## Distance to the site's neighbours and change in volume per atom for carbon-doped crystals

The table holds calculated distance to the site's neighbours and change in volume per atom. It covers 9 carbon-doped crystals. The method is LDA, and the program is the unnamed code.

| crystal | crystal structure | defect | mean distance to neighbours (Å) | change in volume (%) |
|---|---|---|---|---|
| YIn3N4 | Pm-3m | C-doped, cell of 32 atoms | 2.3448 | 0.550 |
| MoN | P6_3mc | C-doped, cell of 32 atoms | 2.1368 | 0.181 |
| Y2ScAlN4 | R-3m | C-doped, cell of 32 atoms | 2.2918 | 0.777 |
| Ga4PN3 | P-43m | C-doped, cell of 32 atoms | 1.9846 | 0.390 |
| H4NF | P6_3mc | C-doped, cell of 36 atoms | 1.2076 | 5.476 |
| Sc3InN4 | Cmmm | C-doped, cell of 32 atoms | 2.2502 | 0.716 |
| GdCo3B2 | P6/mmm | C-doped, cell of 36 atoms | 1.9752 | -0.426 |
| WMoN2 | P3m1 | C-doped, cell of 32 atoms | 2.1373 | 0.224 |
| Al2AsP | P3m1 | C-doped, cell of 48 atoms | 2.0118 | -2.201 |

The change in volume per atom ranges from -2.201 % for C-doped Al2AsP to 5.476 % for C-doped H4NF. The changes in volume per atom and the distances to the site's neighbours in this table are not clearly related.